Table 1 lists the density and mean nearest-neighbour distance of 8 crystals that contain silicon, calculated at the PBE level with GPAW. From the formula alone, the mean atomic mass is fixed, so it is not a computed result.

| crystal | density (g/cm³) | mean nearest-neighbour distance (Å) | mean atomic mass (u) |
|---|---|---|---|
| Si3GeC4 (R3m) | 3.9 | 1.9059 | 25.62 |
| Si8Ge3Sn (Cm) | 3.5 | 2.4005 | 46.77 |
| HfNiSi2 (Pmma) | 8.0 | 2.4509 | 73.34 |
| Ti6Si2C (P-62m) | 4.6 | 2.4743 | 39.49 |
| VNiIr2Si4 (P4/mmm) | 9.9 | 2.5258 | 75.80 |
| NiPtRu3Si5 (P4mm) | 9.0 | 2.5291 | 69.74 |
| NaSi (I4_1/acd) | 1.3 | 2.6147 | 25.54 |
| Ca3SiSe (P3m1) | 2.6 | 2.9713 | 45.46 |

The density ranges from 1.3 g/cm³ for NaSi to 9.9 g/cm³ for VNiIr2Si4. Crystals with a higher density tend to have a higher mean atomic mass as well.

One departure from this trend involves Si3GeC4 and Ca3SiSe: although the density of Si3GeC4 is higher (3.9 g/cm³ versus 2.6 g/cm³), its mean atomic mass, 25.62 u, is lower than that of Ca3SiSe, 45.46 u. The lower density of Ca3SiSe compared with Si3GeC4, despite its heavier atoms, follows from its volume per atom of 29.17 Å³ against 11.00 Å³. As density equals mean atomic mass divided by volume per atom, the larger volume accounts for the difference. Separating the 3 crystals that contain nickel from the rest gives mean densities of 9.0 g/cm³ and 3.2 g/cm³, respectively. Volumes obtained with PBE are usually slightly larger than measured ones, so the densities come out slightly too low.